For 12 crystals that contain iron, the maximum atomic spin moments were calculated with HSE06, using VASP 6.6.1, and are collected in the table below. The structures used here come from an earlier relaxation with r2SCAN. The mean atomic mass is not a result of the calculations. It follows directly from the chemical formula.

```json
[
  {"crystal": "FePO4", "structure": "Cmcm", "max. spin moment of an atom (μB)": 4.285, "mean atomic mass (u)": 25.1},
  {"crystal": "LaFeO3", "structure": "cubic perovskite", "max. spin moment of an atom (μB)": 4.261, "mean atomic mass (u)": 48.6},
  {"crystal": "TaFeO4", "structure": "P2/c", "max. spin moment of an atom (μB)": 4.252, "mean atomic mass (u)": 50.1},
  {"crystal": "Sr2NbFeO6", "structure": "P4/mmm", "max. spin moment of an atom (μB)": 4.248, "mean atomic mass (u)": 42.0},
  {"crystal": "TaVFe2O8", "structure": "Amm2", "max. spin moment of an atom (μB)": 4.245, "mean atomic mass (u)": 39.3},
  {"crystal": "Ba2NbFeO6", "structure": "P4/mmm", "max. spin moment of an atom (μB)": 4.234, "mean atomic mass (u)": 51.9},
  {"crystal": "FePO4", "structure": "P6_422", "max. spin moment of an atom (μB)": 4.206, "mean atomic mass (u)": 25.1},
  {"crystal": "CaFeBrO2", "structure": "C2/m", "max. spin moment of an atom (μB)": 4.182, "mean atomic mass (u)": 41.6},
  {"crystal": "FeSbO3", "structure": "R3m", "max. spin moment of an atom (μB)": 4.132, "mean atomic mass (u)": 45.1},
  {"crystal": "Sc2FeRuO6", "structure": "C2/m", "max. spin moment of an atom (μB)": 4.047, "mean atomic mass (u)": 34.3},
  {"crystal": "SrFeO2", "structure": "P4/mmm", "max. spin moment of an atom (μB)": 3.599, "mean atomic mass (u)": 43.9},
  {"crystal": "La2AlFeO6", "structure": "Fm-3m", "max. spin moment of an atom (μB)": 2.909, "mean atomic mass (u)": 45.7}
]
```

Of the crystals in the table, FePO4 (Cmcm) has the largest maximum atomic spin moment (4.285 μB) and La2AlFeO6 has the smallest maximum atomic spin moment (2.909 μB). The mean atomic mass does not rise or fall with the maximum atomic spin moment in any consistent manner here.